Table of crystals that contain copper with net spin moment per atom outside the frozen 4f shells and volume per atom

The table holds 6 crystals that contain copper. It lists their net spin moment per atom outside the frozen 4f shells and volume per atom. VASP was used to compute these with PBE. The column for mean atomic mass needs no calculation. It follows directly from the formula. Measured volumes are usually slightly smaller than those from PBE. Measured densities are correspondingly slightly higher.

<table>
<tr><th>crystal</th><th>structure</th><th>net moment per atom, without frozen 4f (μB)</th><th>mean atomic mass (u)</th><th>volume per atom (Å³)</th></tr>
<tr><td>PrMnCuBi2</td><td>P4/nmm</td><td>0.70</td><td>135.5</td><td>24.7</td></tr>
<tr><td>Li2NdMnCu</td><td>P4/nmm</td><td>0.00</td><td>55.3</td><td>19.0</td></tr>
<tr><td>La3Tm12Co2Cu</td><td>P-62m</td><td>0.00</td><td>145.9</td><td>28.1</td></tr>
<tr><td>DyMnCuSn2</td><td>P4/nmm</td><td>0.00</td><td>103.7</td><td>21.2</td></tr>
<tr><td>Tm2Mn3Cu9P7</td><td>Pm</td><td>0.21</td><td>61.5</td><td>14.0</td></tr>
<tr><td>Nd2Mn3Cu9P7</td><td>Pm</td><td>0.21</td><td>59.1</td><td>14.5</td></tr>
</table>

The mean atomic mass mostly grows with the volume per atom. A few crystals may break this pattern. An exception: Li2NdMnCu has a volume per atom of 19.0 Å³, above the 14.0 Å³ of Tm2Mn3Cu9P7. Its mean atomic mass, 55.3 u, is lower than the 61.5 u of Tm2Mn3Cu9P7.